This table reports calculated surface energy and mean nearest-neighbour distance for 11 films that contain tungsten. The calculations used PBE in CP2K.

\begin{tabular}{lrrrr}
\hline
crystal & crystal structure & film & surface energy (J/m²) & mean nearest-neighbour distance (Å) \\
\hline
ReW2(001) & Fmmm & 13.3 Å & 3.41 & 2.68 \\
TaW3(110) & Fm-3m & 4.5 Å & 3.10 & 2.63 \\
WMo2(010) & Fmmm & 11.2 Å & 2.94 & 2.68 \\
WMo(010) & Cmmm & 4.5 Å & 2.91 & 2.58 \\
TaW(010) & Cmmm & 13.7 Å & 2.80 & 2.76 \\
TiRh2W(110) & P4/mmm & 9.8 Å & 2.56 & 2.63 \\
TiV2W(110) & Heusler & 4.3 Å & 2.35 & 2.49 \\
WN(11-20) & WC type & 4.3 Å & 1.92 & 2.10 \\
WGe2(110) & I4/mmm & 9.4 Å & 1.60 & 2.60 \\
WP2(010) & Cmc2\_1 & 16.6 Å & 1.43 & 2.29 \\
TiWO4(001) & P2/c & 4.9 Å & 0.72 & 1.87 \\
\hline
\end{tabular}

For the majority of entries, a higher surface energy is accompanied by a larger mean nearest-neighbour distance. Comparing TaW3(110) with TaW(010) gives a counterexample. The surface energy of TaW3(110) (3.10 J/m²) exceeds that of TaW(010) (2.80 J/m²), while the mean nearest-neighbour distance of TaW3(110) (2.63 Å) is smaller than that of TaW(010) (2.76 Å).